### Elastic constant C12, elastic constant C13, elastic constant C44 and elastic constant C33 of crystals of two elements

The table below covers 12 crystals of two elements and gives the elastic constant C12, elastic constant C13, elastic constant C44 and elastic constant C33 of each. r2SCAN+D3(BJ) calculations in the unnamed code supply every value.

```
crystal  structure  C12 (GPa)  C13 (GPa)  C44 (GPa)  C33 (GPa)
CS2         rutile          5       4.82        3.5        8.5
GeS2      P4_2/nmc         -3      12.38       12.0       27.8
SiS2     CdI2 type         46       6.67       10.2       35.0
NiS2        P6_3mc         71      24.38       12.0       37.6
NiO2        P6_3mc         93      19.84       11.2       42.1
HgS         P3_221         10      15.78       18.7       49.5
NbTe2     P6_3/mmc         29      11.37        9.8       51.5
NbS2      P6_3/mmc         72       9.10        6.9       52.0
PdSe2    CdI2 type         58      38.75       13.9       57.9
NiSe2       P6_3mc         63      28.48        7.8       57.9
PdTe2    CdI2 type         50      41.15       25.1       73.2
GaN       wurtzite        137      98.32       98.2      406.8
```

GaN has the highest elastic constant C13 in the table, at 98.32 GPa, and CS2 has the lowest, at 4.82 GPa. The data show a tendency for the elastic constant C33 to follow the elastic constant C13, so crystals with a higher elastic constant C13 mostly show a higher elastic constant C33.

NiS2 breaks the pattern relative to NbS2. Its elastic constant C13 is higher (24.38 GPa against 9.10 GPa), while its elastic constant C33 is lower (37.6 GPa against 52.0 GPa). A further exception involves NiO2 and NbTe2. NiO2 has the higher elastic constant C13 (19.84 GPa against 11.37 GPa), but its elastic constant C33 is lower (42.1 GPa against 51.5 GPa). The elastic constant C13 climbs at each step of the series NiO2 19.84 GPa, NiS2 24.38 GPa, NiSe2 28.48 GPa, in which one element descends its group. Averaged over the 6 crystals that contain sulfur, the elastic constant C13 comes to 12.19 GPa. The other crystals give a mean of 39.65 GPa.